### Computed values for crystals of space group R3m: mean nearest-neighbour distance and formation energy

Below, the mean nearest-neighbour distance and formation energy of 12 crystals of space group R3m are shown. These values were obtained from PET-OMat-S calculations in UPET.

| crystal | mean nearest-neighbour distance (Å) | formation energy (eV/atom) |
|---|---|---|
| TaSi4C5 | 1.922 | -0.11 |
| GaB3As4 | 2.127 | 0.07 |
| ScB4As5 | 2.144 | -0.03 |
| Al4SnC2 | 2.165 | 0.08 |
| Hf2TaNbC2N2 | 2.242 | -1.15 |
| Al2Ga3P4N | 2.243 | -0.42 |
| Al4InAs4N | 2.333 | -0.32 |
| SiGe3 | 2.441 | 0.02 |
| AlCdSbS | 2.481 | -0.44 |
| LiAlTe2 | 2.610 | -0.63 |
| GaCu3Ag3Sb | 2.638 | 0.12 |
| Ga3InBBi5 | 2.701 | 0.29 |

Of all entries, the formation energy of Ga3InBBi5 is highest (0.29 eV/atom). That of Hf2TaNbC2N2 is lowest (-1.15 eV/atom). In this table, no clear relation is seen between mean nearest-neighbour distance and formation energy.

For Hf2TaNbC2N2, the mean nearest-neighbour distance is 2.242 Å, and for Al2Ga3P4N, 2.243 Å. These are nearly the same. The formation energy values, -1.15 eV/atom and -0.42 eV/atom, are not. Averaged over the 3 crystals that contain nitrogen, the formation energy is -0.63 eV/atom. Averaged over the others, it is -0.07 eV/atom.